Results for point defects in crystals that contain oxygen: maximum gap near the Fermi level and maximum atomic spin moment

The following table gives calculated values of the maximum gap near the Fermi level and maximum atomic spin moment for 17 point defects in crystals that contain oxygen. All calculations were carried out with r2SCAN+D3(BJ)-ATM in the unnamed plane-wave code. The crystal structures had been relaxed beforehand with r2SCAN.

```
crystal    crystal structure                                             defect  max. gap near the Fermi level (eV)  max. spin moment of an atom (μB)
Ca2Nb2O7               Fd-3m                         Mo-doped, cell of 44 atoms                               0.784                              0.58
Mg2Zn3O5                Imm2                         Ag-doped, cell of 30 atoms                               1.276                              0.31
MgTa2O6             P4_2/mnm                         Ru-doped, cell of 36 atoms                               1.373                              1.77
InGaZnO4                 R3m                         Na-doped, cell of 49 atoms                               2.007                              0.18
Sr2ZrTiO6               I4/m                       Zr vacancy, cell of 39 atoms                               2.207                              0.63
Sr2ZnMoO6               I4/m                       Sr vacancy, cell of 29 atoms                               2.347                              0.38
Mg2HfGeO6                 R3                         Bi-doped, cell of 40 atoms                               2.558                              0.18
LuYTa2O8                  C2            far pair of N dopants, cell of 24 atoms                               2.666                              0.59
YScSi2O7                  C2                         Bi-doped, cell of 33 atoms                               2.924                              0.35
Na4SeSO8                F222                         Cl-doped, cell of 28 atoms                               3.050                              0.22
TaNbO5                    P1                         Ti-doped, cell of 42 atoms                               3.061                              0.10
KLi4NbO5                 P-1                Li-on-Nb antisite, cell of 44 atoms                               3.105                              0.74
Mg4HfTiO8               C2/m  Ti-on-Mg antisite (4-fold site), cell of 28 atoms                               3.107                              0.59
ScTaO4                  P2/c                       Sc vacancy, cell of 23 atoms                               3.330                              0.80
Y2Zr2O7                Fd-3m                        Y vacancy, cell of 43 atoms                               3.439                              0.21
MgSnO3                   R-3                                             25% Al                               3.753                              0.17
Na2CO3                  C2/m                                              25% B                               4.382                              0.24
```

Between the maximum gap near the Fermi level and the maximum atomic spin moment, no clear relation could be made out for these crystals. Crystals that contain tantalum, of which there were 4, had a mean maximum atomic spin moment of 0.82 μB, compared with 0.37 μB for all others.